Point defects in crystals that contain calcium: gap between filled and empty levels and maximum atomic spin moment

For 6 point defects in crystals that contain calcium, we calculated the gap between filled and empty levels and maximum atomic spin moment with LDA, using CP2K, and collect the results here. Structural relaxation was done separately, with PBEsol.

| crystal | crystal structure | defect | gap between filled and empty levels (eV) | max. spin moment of an atom (μB) |
|---|---|---|---|---|
| Ca2IN | R-3m | Ca vacancy, cell of 27 atoms | 0.00 | 0.01 |
| CsCaF3 | cubic perovskite | Cs vacancy, cell of 34 atoms | 0.00 | 0.06 |
| CaSeO4 | I4_1/a | Ca vacancy, cell of 23 atoms | 0.00 | 0.27 |
| CaF2 | fluorite | F vacancy, cell of 23 atoms | 0.29 | 0.27 |
| CaCl2 | Pnnm | Bi-doped, cell of 24 atoms | 0.68 | 0.88 |
| Ca4Al6O13 | I-43m | 7.69% N | 0.86 | 0.92 |

Crystals with a larger gap between filled and empty levels tend to have a larger maximum atomic spin moment as well.